Using r2SCAN as implemented in GPAW, the effective hole mass and formation energy were computed for 13 crystals that contain silicon. The table summarizes these values. The mean atomic mass is not a result of the calculations. It follows directly from the chemical formula. Whether all of these crystals can be prepared is not something calculations of this kind can show. Some of them have so far been described only in theory.

| crystal | structure | hole mass (mₑ) | mean atomic mass (u) | formation energy (eV/atom) |
|---|---|---|---|---|
| Si3Ge5SnPb | P1 | 0.1 | 77.3 | 0.088 |
| Si8GeSn3 | C2 | 0.2 | 54.5 | 0.118 |
| Ag3SiP7 | P2_1/m | 0.5 | 51.7 | -0.058 |
| ZrSiC2 | Pm | 0.6 | 35.8 | -0.234 |
| Li2HgSiTeSe3 | P1 | 0.9 | 75.9 | -0.753 |
| Rb3SiH7 | P4/mbm | 1.1 | 26.5 | -0.248 |
| HfSiGeSnO8 | Cmm2 | 1.6 | 43.8 | -2.444 |
| HfSi3O8 | P3m1 | 1.6 | 32.6 | -2.980 |
| Hf2SiGeO8 | Cmmm | 1.7 | 48.8 | -2.902 |
| Zr2SiGeO8 | Imm2 | 1.8 | 34.3 | -2.864 |
| KAlSiO4 | P6_3 | 2.0 | 22.6 | -2.972 |
| Zn2SiSnO6 | R3 | 2.5 | 37.4 | -1.991 |
| Hf4Ti2SiGeO16 | P-4m2 | 5.7 | 48.6 | -3.262 |

The formation energy and the effective hole mass tend to move in opposite directions: most crystals with a higher formation energy have a smaller effective hole mass. The comparison of Zn2SiSnO6 with HfSi3O8 runs against this pattern. Although Zn2SiSnO6 has a higher formation energy (-1.991 eV/atom versus -2.980 eV/atom), its effective hole mass of 2.5 mₑ is larger than that of HfSi3O8 (1.6 mₑ).